This table gives calculated values of the elastic constant C11, elastic constant C33, elastic constant C13 and elastic constant C12 for 12 crystals of three elements, with every calculation done in MACE 0.3.16 at the MACE-MPA-0 level.

```
crystal   structure  C11 (GPa)  C33 (GPa)  C13 (GPa)  C12 (GPa)
NbMo2N3       P-3m1        599        817     223.35     263.85
Ta5NbN6       P-62m        471        531     262.50     327.50
CoRuMo2      P4/mmm        381        412     204.94     147.69
Hf3Ge3N8       R-3m        391        400     114.73     127.32
Ir2Si2Ge     I4/mmm        225        288     119.89     139.10
ZnBe3O4       I-42m        276        236     139.55     140.02
Ni4Si3Ge         R3        265        230     137.23     131.63
Lu3GaO6          R3        281        208      99.39     141.30
InAgAu3        P3m1         92        130      59.99      86.50
Sc3Sb2S       P-3m1        109        113      52.70      33.86
In3SbP2        P3m1         86         89      34.65      39.70
GdCdHg     P6_3/mmc        121         68      30.46      47.75
```

Of all the crystals in the table, Ta5NbN6 has the highest elastic constant C12 at 327.50 GPa, while Sc3Sb2S has the lowest elastic constant C12 at 33.86 GPa. In most cases, the crystals with a higher elastic constant C12 are also the ones whose elastic constant C13 is higher, so the two properties tend to rise together. An example that breaks the trend is Lu3GaO6, whose elastic constant C12 of 141.30 GPa is higher than the 131.63 GPa of Ni4Si3Ge, but whose elastic constant C13 of 99.39 GPa is lower than the 137.23 GPa of Ni4Si3Ge. If the table is split into the 3 crystals that contain nitrogen and the others, the mean elastic constant C12 is 239.56 GPa for the first group and 100.84 GPa for the second.